# Computed maximum atomic spin moment and work function across films with (110) faces

The following table gives maximum atomic spin moment and work function for each of 8 films with (110) faces, as calculated at the LDA level in VASP.

```
crystal          crystal structure                    film  max. spin moment of an atom (μB)  work function (eV)
MnS(110)                 rock salt                  10.1 Å                              3.23                4.63
In2CoNi(110)                P4/mmm                   6.5 Å                              0.21                4.85
MnZnS2(110)                      –  7 Å, Mn at the surface                              3.94                4.46
Fe2CoCu(110)                  Pmmm                   4.0 Å                              2.36                5.26
TiMnCo2(110)               Heusler                   6.0 Å                              3.09                4.78
MnZn3Sn2S6(110)                  –  7 Å, Sn at the surface                              3.76                4.03
FeNi2Pt(110)                  Pmmm                   6.2 Å                              2.84                5.56
MnNi2Sb(110)               Heusler                   4.2 Å                              3.50                4.73
```

- When the crystals are compared pairwise, the one with the larger maximum atomic spin moment mostly has the smaller work function.
- Not every pair follows the rule. For FeNi2Pt(110) the maximum atomic spin moment is 2.84 μB and for In2CoNi(110) it is 0.21 μB, yet the work function of FeNi2Pt(110) (5.56 eV) is larger than that of In2CoNi(110) (4.85 eV).
- The largest work function in the table belongs to FeNi2Pt(110), at 5.56 eV, and the smallest to MnZn3Sn2S6(110), at 4.03 eV.